Each row of the table is one of 7 crystals of space group P2_1/c that contain oxygen, and the columns give the effective electron mass, shear modulus, volume per atom and Debye temperature. These numbers were not measured but calculated, with PBEsol in the unnamed plane-wave code.

| crystal | electron mass (mₑ) | shear modulus (GPa) | volume per atom (Å³) | elastic Debye temperature (K) |
|---|---|---|---|---|
| MgSc2GeO6 | 1.6 | 93 | 9.956 | 682.84 |
| ZrO2 | 1.4 | 91 | 11.626 | 577.06 |
| CaBeO4 | 1.5 | 58 | 9.279 | 657.12 |
| Ca2GeO4 | 0.4 | 35 | 14.128 | 425.17 |
| ScTaPb2O6 | 0.4 | 68 | 13.185 | 381.92 |
| BaCaO4 | 0.8 | 36 | 14.758 | 380.80 |
| TiO2 | 1.9 | 102 | 9.538 | 734.49 |

There is a tendency in the table: where the effective electron mass is larger, the Debye temperature is usually higher as well. It is a tendency, not a strict law, so some crystals may not follow it. One exception is given by BaCaO4 and Ca2GeO4, with values of effective electron mass of 0.8 mₑ and 0.4 mₑ and values of Debye temperature of 380.80 K and 425.17 K. Here the crystal with the larger effective electron mass, BaCaO4, has the lower Debye temperature.